### Computed density and volume per atom for crystals that contain sulfur

The table lists the density and volume per atom of 7 crystals that contain sulfur, calculated with MACE-MPA-0 in MACE. Mean atomic mass is included as a quantity fixed by the formula, independent of the calculations.

```
crystal  structure  mean atomic mass (u)  density (g/cm³)  volume per atom (Å³)
ScTiSO6       P312                  24.5             3.97                10.255
LiCo2S4     spinel                  36.1             3.75                15.991
KInP2S7         C2                  40.0             2.51                26.486
NbVS4         Cmmm                  45.3             3.97                18.968
Cu8SO3       P-42m                  49.0             5.60                14.552
BePbS2         R3m                  70.1             5.18                22.484
In2TeS        Fmmm                  97.3             5.18                31.176
```

A higher mean atomic mass is, for the most part, accompanied by a higher density. KInP2S7 and ScTiSO6 run against this tendency. The mean atomic mass of KInP2S7 is higher (40.0 u against 24.5 u), yet its density is lower (2.51 g/cm³ against 3.97 g/cm³). Although the atoms of KInP2S7 are heavier, it is the less dense of the two. This follows entirely from the volume per atom, which is 26.486 Å³ for KInP2S7 against 10.255 Å³ for ScTiSO6.